For 8 crystals of space group P-3m1, the Poisson's ratio, lattice parameter a, elastic constant C12 and Young's modulus were calculated with PW91 in SIESTA 5.4.2, and the results are collected below.

```
crystal   Poisson's ratio  a (Å)  C12 (GPa)  Young's modulus (GPa)
Mg2CdSb2             0.44   4.66       44.2                     16
KAgCl2               0.39   4.15       23.9                     18
MgHg2N2              0.34   3.46       65.7                    100
MgZn2N2              0.30   3.35       95.3                    152
Mg3P2                0.30   4.20       47.1                     72
Y2InN3               0.27   3.46       92.9                    216
Sc2InN3              0.24   3.26      100.9                    282
Sc2AlN3              0.21   3.11      110.9                    353
```

The highest Poisson's ratio belongs to Mg2CdSb2 (0.44) and the lowest to Sc2AlN3 (0.21). Crystals with a higher Poisson's ratio tend to have a lower Young's modulus. One exception is MgHg2N2, which has a higher Poisson's ratio than Mg3P2 (0.34 against 0.30) but a higher Young's modulus (100 GPa against 72 GPa). The 5 crystals that contain nitrogen have a mean Poisson's ratio of 0.27, against 0.38 for the others.